# Overview of films that contain sulfur with calculated band gap, ionisation energy and electron affinity

We calculate the band gap, ionisation energy and electron affinity of 13 films that contain sulfur with PBE+D3(BJ), using GPAW 26.7.0, and collect the values in the table below. The crystal structures come from a prior relaxation with PBE.

```
crystal           crystal structure                     film  band gap (eV)  ionisation energy (eV)  electron affinity (eV)
Zn4TeS3(10-10)                    –  13 Å, Te at the surface            0.8                     4.5                   3.695
NaBiS2(100)                    Fdd2                   10.2 Å            1.0                     4.9                   3.890
Mg2TeS(10-10)                     –    7 Å, S at the surface            1.5                     5.6                   4.163
Cd3SeS2(11-20)                 P3m1                    8.5 Å            1.5                     5.9                   4.379
In4CdAs4S(11-20)                R3m                    4.3 Å            1.5                     5.2                   3.657
CdS(110)                zinc blende                   10.5 Å            1.5                     6.0                   4.441
BaS(110)                  rock salt                   11.4 Å            1.6                     3.7                   2.108
ZnBeTeS(11-20)                  R3m                    5.9 Å            1.9                     5.4                   3.546
Cd3TeSeS(11-20)                P3m1                    4.4 Å            2.2                     5.7                   3.500
MgZn2SeS2(100)                I-4m2                    6.0 Å            2.2                     5.8                   3.591
SiS2(110)                     I-42d                    6.0 Å            2.3                     6.7                   4.482
ZnS(11-20)                 wurtzite                    5.8 Å            2.8                     6.3                   3.522
Mg2SeS(11-20)                  P3m1                    6.2 Å            2.8                     6.1                   3.281
```

- BaS(110) marks the lower end of the ionisation energy values with 3.7 eV, and SiS2(110) the upper end with 6.7 eV.
- Crystals with a larger band gap mostly have a higher ionisation energy as well.
- The tendency does not hold between ZnBeTeS(11-20) and Cd3SeS2(11-20): the band gap is 1.9 eV for ZnBeTeS(11-20) and 1.5 eV for Cd3SeS2(11-20), but the ionisation energy is 5.4 eV for ZnBeTeS(11-20) and 5.9 eV for Cd3SeS2(11-20), so ZnBeTeS(11-20) has the lower ionisation energy.